Calculations with PET-OMAD-S in UPET supply the density and volume per atom of 8 crystals of space group I4mm that contain arsenic, which the following table sets side by side. The mean atomic mass does not come from the calculations. It follows directly from the chemical formula.

```
crystal     mean atomic mass (u)  density (g/cm³)  volume per atom (Å³)
Pt6SbAs                      171           17.669                 16.06
GaIn6As2P5                    76            6.048                 20.85
AlIn6As2P5                    73            5.808                 20.84
In6BAs2P5                     72            5.832                 20.43
Ca4BiAs                       74            4.213                 29.18
GaMoAs                        80            8.927                 14.92
GaIn4As4P                     86            6.659                 21.44
YAlInAs3                      76            5.779                 21.81
```

Between GaMoAs, at 14.92 Å³, and Ca4BiAs, at 29.18 Å³, lie the volumes per atom of all the other crystals. Crystals with a higher density mostly have a smaller volume per atom. Compare GaIn4As4P with AlIn6As2P5. The density is higher for GaIn4As4P, 6.659 g/cm³ against 5.808 g/cm³, and still the volume per atom of GaIn4As4P is larger: 21.44 Å³ against 20.84 Å³. GaIn4As4P has the larger volume per atom, yet it is the denser of the two. The reason is that its atoms are heavier on average, at 86 u against 73 u for AlIn6As2P5, and density is mean atomic mass divided by volume per atom.